The table lists minimum direct gap and surface energy relative to the bulk and H2 for 13 films that contain germanium. All values were calculated with r2SCAN in VASP.

| crystal | crystal structure | film | minimum direct gap (eV) | surface energy against bulk and H2 (J/m²) |
|---|---|---|---|---|
| Si2GeSn(11-20) | P3m1 | 8.2 Å, H-capped | 2.1 | 0.19 |
| SiGe2(100) | Imma | 5.9 Å, H-capped | 1.7 | 0.26 |
| Si2Ge3Sn(100) | I-4m2 | 4.1 Å, H-capped | 1.7 | 0.26 |
| Si2Ge(11-20) | P3m1 | 7.8 Å, H-capped | 1.5 | 0.19 |
| Si3Ge2Sn(11-20) | P3m1 | 8.1 Å, H-capped | 1.4 | 0.17 |
| SiGe3(11-20) | R3m | 7.9 Å, H-capped | 1.4 | 0.29 |
| SiGe2Sn(110) | I-42d | 8.4 Å, H-capped | 1.4 | 0.34 |
| SiGeSn2(11-20) | P3m1 | 8.4 Å, H-capped | 1.3 | 0.10 |
| SiGe(10-10) | wurtzite | 6.8 Å, H-capped | 1.3 | 0.21 |
| Si3GeSn2(11-20) | P3m1 | 8.2 Å, H-capped | 1.2 | 0.00 |
| Ge3Sn(11-20) | R3m | 8.3 Å, H-capped | 1.2 | 0.33 |
| Si3Ge(010) | Pmc2_1 | 13.4 Å, H-capped | 0.9 | 0.22 |
| GeSn(10-10) | wurtzite | 11.2 Å, H-capped | 0.7 | 0.38 |

Minimum direct gap and surface energy relative to the bulk and H2 show no clear relation in this table. The highest surface energy relative to the bulk and H2 belongs to GeSn(10-10) (0.38 J/m²), and the lowest surface energy relative to the bulk and H2 to Si3GeSn2(11-20) (0.00 J/m²).